Worked example: minimum optical phonon frequency, formation energy and elastic constant C11 of crystals that contain oxygen

All the values in the table below come from calculations, not measurements: SevenNet-0 in SevenNet 0.13.0 was used to work out the minimum optical phonon frequency, formation energy and elastic constant C11 of 10 crystals that contain oxygen.

| crystal | structure | min. optical phonon at Γ (cm⁻¹) | formation energy (eV/atom) | C11 (GPa) |
|---|---|---|---|---|
| Mg4SiSnO8 | F-43m | 152.0 | −2.50 | 216 |
| LaCuC2O6 | R-3 | −29.0 | −1.81 | 55 |
| LiSnO3 | P4mm | 95.3 | −1.32 | 185 |
| Cs2Ga2SO3 | R-3m | −153.8 | −1.56 | 120 |
| Nb3RuO8 | R-3 | −92.8 | −2.05 | 317 |
| BaSrHf2O6 | Fm-3m | −104.6 | −3.41 | 322 |
| CaZrO2F2 | R3m | 136.3 | −3.49 | 211 |
| Ca2ZnCdO4 | P4/mmm | −165.0 | −2.05 | 184 |
| Zn5CuO6 | P3m1 | 44.0 | −1.29 | 179 |
| ZrHf2NbO8 | R3m | 77.1 | −3.16 | 355 |

In most cases, a crystal whose elastic constant C11 is higher has a lower formation energy. Compare LiSnO3 with LaCuC2O6. Although LiSnO3 has the higher elastic constant C11 of the two (185 GPa and 55 GPa), its formation energy of −1.32 eV/atom is higher than the −1.81 eV/atom of LaCuC2O6. Although Nb3RuO8 and BaSrHf2O6 are almost level in elastic constant C11 (317 GPa against 322 GPa), the formation energy of Nb3RuO8 is −2.05 eV/atom and that of BaSrHf2O6 is −3.41 eV/atom. The elastic constant C11 ranges from 55 GPa for LaCuC2O6 up to 355 GPa for ZrHf2NbO8. A word on reading the table: phonon frequencies listed as negative are really imaginary frequencies. Whenever one appears, the structure is not stable in this form.